The following table gives calculated values for the density of states near the Fermi level and Fermi velocity of 11 crystals that contain zinc. All values come from RPBE calculations performed in Quantum ESPRESSO. The crystal structures used in these calculations had previously been relaxed with PBE.

<table>
<tr><th>crystal</th><th>structure</th><th>DOS within 0.2 eV of the Fermi level (states/eV per atom)</th><th>mean Fermi velocity (×10⁵ m/s)</th></tr>
<tr><td>Mn2ZnCd</td><td>P4/mmm</td><td>0.8</td><td>3.287</td></tr>
<tr><td>ZnCd2Ag</td><td>Heusler</td><td>0.2</td><td>13.843</td></tr>
<tr><td>ZnIn2Ag</td><td>Heusler</td><td>0.4</td><td>13.849</td></tr>
<tr><td>LiZn2Ru</td><td>Heusler</td><td>0.4</td><td>5.329</td></tr>
<tr><td>Mn2ZnPd</td><td>P4/mmm</td><td>0.6</td><td>4.900</td></tr>
<tr><td>Mn2ZnAg</td><td>P4/mmm</td><td>0.9</td><td>3.484</td></tr>
<tr><td>ZnCu2Ag</td><td>Heusler</td><td>0.3</td><td>12.187</td></tr>
<tr><td>Mg2ZnAg</td><td>Heusler</td><td>0.3</td><td>12.442</td></tr>
<tr><td>Mn2ZnAu</td><td>P4/mmm</td><td>0.6</td><td>4.649</td></tr>
<tr><td>ZnPb</td><td>CsCl type</td><td>0.5</td><td>12.061</td></tr>
<tr><td>Mn2ZnCu</td><td>P4/mmm</td><td>0.9</td><td>2.952</td></tr>
</table>

A higher Fermi velocity is usually accompanied by a lower density of states near the Fermi level in this table. Not every pair follows the trend. ZnIn2Ag, whose Fermi velocity is higher than that of ZnCu2Ag (13.849 ×10⁵ m/s versus 12.187 ×10⁵ m/s), has a density of states near the Fermi level of 0.4 states/eV per atom, which is higher than the 0.3 states/eV per atom found for ZnCu2Ag. Those 5 crystals in the table that contain manganese average 0.8 states/eV per atom in density of states near the Fermi level, while the others average 0.3 states/eV per atom.